Using VASP with PBE, the elastic constant C44, elastic constant C11 and minimum optical phonon frequency were calculated for 8 crystals that contain mercury. The table below shows what came out. The mean atomic mass is not a result of the calculations. It follows directly from the chemical formula.

| crystal | structure | C44 (GPa) | mean atomic mass (u) | C11 (GPa) | min. optical phonon at Γ (cm⁻¹) |
|---|---|---|---|---|---|
| Ni3HgC | Pm-3m | 46.84 | 78 | 299.21 | 114.86 |
| AlInHgO4 | R3m | 5.83 | 58 | 193.22 | 35.21 |
| BeHgS2 | R3m | 28.81 | 68 | 85.57 | 57.95 |
| MgHgS2 | P3m1 | 14.56 | 72 | 77.43 | 48.01 |
| CdHgTeS | P-4m2 | 17.14 | 118 | 66.59 | 17.08 |
| ZnCd3HgTe5 | R3m | 12.46 | 124 | 57.63 | 18.21 |
| Cd3Hg2Te5 | R3m | 10.95 | 138 | 55.23 | 16.80 |
| Hg2Sn | antifluorite | 0.90 | 173 | 37.25 | 54.64 |

Of all the crystals in the table, Ni3HgC has the highest elastic constant C11, at 299.21 GPa, and Hg2Sn has the lowest elastic constant C11, at 37.25 GPa. As a rule, crystals with a higher mean atomic mass have a lower elastic constant C11, though the rule does not hold in every case. We can see an exception when we compare Ni3HgC with BeHgS2. Ni3HgC has the higher mean atomic mass (78 u against 68 u), and yet its elastic constant C11 of 299.21 GPa is higher than the 85.57 GPa of BeHgS2. It helps to compare groups. Among the 3 crystals that contain cadmium, the elastic constant C11 averages 59.82 GPa, whereas the remaining crystals average 138.54 GPa.